This brief covers 6 crystals with the spinel structure that contain sulfur. The volume per atom, effective electron mass and density in the table come from my LDA calculations in VASP 6.6.1. The column for mean atomic mass is derived from each formula, not computed.

| crystal | volume per atom (Å³) | electron mass (mₑ) | mean atomic mass (u) | density (g/cm³) |
|---|---|---|---|---|
| In2CdS4 | 22.269 | 0.11 | 67 | 5.010 |
| Lu2CdS4 | 22.904 | 0.20 | 84 | 6.117 |
| Y2CdS4 | 24.040 | 0.21 | 60 | 4.129 |
| Sc2CdS4 | 21.153 | 0.23 | 47 | 3.707 |
| CaCo2S4 | 17.291 | 0.58 | 41 | 3.926 |
| MgCo2S4 | 15.761 | 0.59 | 39 | 4.070 |

I see a tendency for a higher mean atomic mass to go with a smaller effective electron mass. It is not without exceptions. Compare Lu2CdS4 with In2CdS4: Lu2CdS4 has the higher mean atomic mass (84 u versus 67 u), but an effective electron mass (0.20 mₑ) that is larger than that of In2CdS4 (0.11 mₑ).